### Table of maximum atomic spin moment and formation energy for crystals that contain vanadium

I ran r2SCAN calculations in GPAW for 8 crystals that contain vanadium, and the table collects their maximum atomic spin moment and formation energy. The mean atomic mass column comes from the chemical formula alone.

```
crystal     structure  max. spin moment of an atom (μB)  mean atomic mass (u)  formation energy (eV/atom)
HfTi2VO8           Cm                               1.0                  37.8                     -3.2059
HfTiV2O8         Cmm2                               1.0                  38.0                     -3.0112
Nb3VO8           Pmmm                               2.0                  38.1                     -2.7742
V2AlO4         spinel                               2.2                  27.6                     -2.7331
Nb2VWO8          Cmm2                               1.9                  45.7                     -2.6313
VSnO4         P-42_1m                               1.0                  38.9                     -2.2037
Li6VCl8         Fm-3m                               2.5                  25.1                     -1.9954
Li6VBr4Cl4     I4/mmm                               2.5                  36.9                     -1.8638
```

Where the formation energy is higher, the maximum atomic spin moment is usually larger too. VSnO4 does not fit the trend. Compared with Nb3VO8, its formation energy is higher (-2.2037 eV/atom against -2.7742 eV/atom), while its maximum atomic spin moment is smaller (1.0 μB against 2.0 μB).